The table below gives the electron affinity, band gap and ionisation energy of 12 films with (10-11) faces, calculated with HSE06@PBE in GPAW 26.7.0. The geometries used here are not relaxed with the same method as the properties. They come from an earlier relaxation with PBEsol.

| crystal | crystal structure | film | electron affinity (eV) | band gap (eV) | ionisation energy (eV) |
|---|---|---|---|---|---|
| CaCd2Sb2(10-11) | P-3m1 | 10.6 Å | 3.51 | 1.054 | 4.6 |
| SrCd2As2(10-11) | P-3m1 | 3.4 Å | 2.86 | 1.382 | 4.2 |
| Li2SnN2(10-11) | P-3m1 | 5.0 Å | 1.82 | 2.123 | 3.9 |
| Li2ZrN2(10-11) | P-3m1 | 7.5 Å | 1.93 | 2.171 | 4.1 |
| La2O3(10-11) | P-3m1 | 8.9 Å | 0.95 | 2.493 | 3.4 |
| C(10-11) | R-3 | 13.4 Å, H-capped | 0.81 | 3.682 | 4.5 |
| SrSb2O6(10-11) | P-31m | 10.5 Å | 4.37 | 3.913 | 8.3 |
| Ga2O3(10-11) | R-3c | 6.2 Å | 4.70 | 4.446 | 9.1 |
| AlGaO3(10-11) | R-3 | 16.1 Å | 3.84 | 4.576 | 8.4 |
| Y2TeO6(10-11) | R-3 | 4.9 Å | 2.44 | 4.682 | 7.1 |
| Al2O3(10-11) | R-3c | 7.9 Å | 3.09 | 5.592 | 8.7 |
| NaNbO3(10-11) | R-3 | 17.7 Å | 1.89 | 5.818 | 7.7 |

Crystals with a higher ionisation energy tend, on the whole, to have a larger band gap as well. An exception is CaCd2Sb2(10-11) compared with La2O3(10-11): although the ionisation energy of CaCd2Sb2(10-11) is higher (4.6 eV against 3.4 eV), its band gap is smaller (1.054 eV against 2.493 eV).